Crystals of space group C2/m: formation energy, density and volume per atom

We calculated the formation energy, density and volume per atom of 10 crystals of space group C2/m with PBE, using the unnamed plane-wave code. The values are collected below. Mean atomic masses come directly from the formulas, not from the calculations.

| crystal | formation energy (eV/atom) | density (g/cm³) | volume per atom (Å³) | mean atomic mass (u) |
|---|---|---|---|---|
| BaSrPd4Sb4 | −0.77 | 7.574 | 24.9 | 114 |
| Ge2SnTe3 | −0.14 | 6.163 | 29.0 | 108 |
| LaFe2Ir2As12 | −0.46 | 8.269 | 18.1 | 90 |
| Cu5Pt | −0.08 | 11.190 | 12.7 | 85 |
| HfWO4 | −2.48 | 9.154 | 12.9 | 71 |
| Fe2WB3 | −0.30 | 10.069 | 9.0 | 55 |
| Ni3RuSi8 | −0.37 | 5.028 | 13.8 | 42 |
| Al4Co3 | −0.23 | 4.742 | 14.2 | 41 |
| HfTi3O8 | −3.10 | 5.569 | 11.2 | 38 |
| Sc7InN8 | −1.60 | 4.814 | 11.7 | 34 |

- The volume per atom is largest for Ge2SnTe3 and smallest for Fe2WB3, with values of 29.0 Å³ and 9.0 Å³.
- Sorting by volume per atom roughly sorts by mean atomic mass too: a larger volume per atom mostly goes with a higher mean atomic mass.
- Compare Al4Co3 and Cu5Pt: the volume per atom of Al4Co3 is larger (14.2 Å³ against 12.7 Å³), while its mean atomic mass of 41 u is lower than the 85 u of Cu5Pt.